### Calculated band gaps for a set of crystals of space group R3m that contain chlorine

Gathered in the table are 11 crystals of space group R3m that contain chlorine, together with their band gaps as calculated with VASP using HSE06. The geometries entering these calculations stem from an earlier relaxation with PBEsol. Unlike the other entries, the mean atomic mass is taken from the formula rather than from the calculations.

| crystal | band gap (eV) | mean atomic mass (u) |
|---|---|---|
| Cs2GeI3Cl3 | 1.094 | 91.7 |
| Rb2SeI3Cl3 | 2.168 | 81.9 |
| Cs2TiBr3Cl3 | 2.849 | 73.3 |
| Mg2BiCl | 0.591 | 73.3 |
| InCuAsCl | 1.151 | 72.2 |
| CsGeCl3 | 2.047 | 62.4 |
| Cu3TeS3Cl | 1.767 | 56.2 |
| CsS3Cl | 2.946 | 52.9 |
| Mg2SbCl | 1.118 | 51.5 |
| Mg2AsCl | 0.654 | 39.7 |
| Mg2PCl | 1.003 | 28.8 |

The largest band gap in the set belongs to CsS3Cl (2.946 eV), and the smallest to Mg2BiCl (0.591 eV). Within this table, the mean atomic mass and the band gap show no clear relation to each other. Replacing one element by the next heavier member of its group, as in Mg2PCl 1.003 eV, Mg2AsCl 0.654 eV, Mg2SbCl 1.118 eV, Mg2BiCl 0.591 eV, does not shift the band gap consistently in one direction.